## Films with (010) faces compared by electron affinity, surface energy and band gap

For 19 films with (010) faces, we calculated electron affinity, surface energy and band gap with PBEsol, using VASP. The results are given in the following table.

\begin{tabular}{lrrrrr}
\hline
crystal & crystal structure & film & electron affinity (eV) & surface energy (J/m²) & band gap (eV) \\
\hline
Ga3In2As5(010) & Cm & 6.2 Å & 4.739 & 0.642 & 0.2 \\
Al2InSbAs2(010) & Imm2 & 8.5 Å & 4.194 & 0.633 & 0.5 \\
Ga4SbAsP2(010) & Cm & 10.0 Å & 4.317 & 0.671 & 0.7 \\
AlIn4Sb2P3(010) & Cm & 8.5 Å & 3.961 & 0.540 & 1.1 \\
GaAgAsBr(010) & Cc & 8.3 Å & 3.946 & 0.199 & 1.1 \\
GaAuO3(010) & Cc & 18.8 Å & 4.999 & 0.643 & 1.3 \\
ZrHfS4(010) & P2\_1/m & 3.8 Å & 4.651 & 0.449 & 1.8 \\
Al2B2PN3(010) & Cm & 5.4 Å & 3.087 & 1.152 & 1.8 \\
Al4AsP3(010) & Cm & 3.9 Å & 3.845 & 0.764 & 2.1 \\
CaZrS3(010) & Pnma & 3.7 Å & 4.076 & 0.453 & 2.1 \\
SnSiO4(010) & P2\_1/c & 4.6 Å & 5.954 & 1.118 & 2.2 \\
Mg5ZnO6(010) & Cmmm & 19.0 Å & 1.905 & 0.994 & 2.4 \\
LaNbO4(010) & C2/c & 17.1 Å & 3.391 & 1.001 & 3.5 \\
ZnCl2(010) & Pna2\_1 & 11.7 Å & 3.933 & 0.268 & 3.6 \\
PbCO3(010) & Pnma & 5.2 Å & 2.855 & 0.367 & 3.8 \\
CaAl2O4(010) & P2\_1/m & 7.5 Å & 1.450 & 1.032 & 4.0 \\
AlHO2(010) & Pnma & 5.7 Å & 2.814 & 1.576 & 4.4 \\
BaSrI2F2(010) & P2\_1/m & 4.6 Å & 1.872 & 0.281 & 4.5 \\
SrCl2(010) & Pnnm & 13.3 Å & 2.498 & 0.264 & 5.0 \\
\hline
\end{tabular}

The electron affinity and the band gap tend to move in opposite directions: a larger electron affinity usually comes with a smaller band gap. Not every pair follows the rule. For SnSiO4(010) the electron affinity is 5.954 eV and for AlIn4Sb2P3(010) it is 3.961 eV, yet the band gap of SnSiO4(010) (2.2 eV) is larger than that of AlIn4Sb2P3(010) (1.1 eV). Crystals that contain gallium, of which there are 4, show a mean electron affinity of 4.500 eV, while the other crystals average 3.366 eV.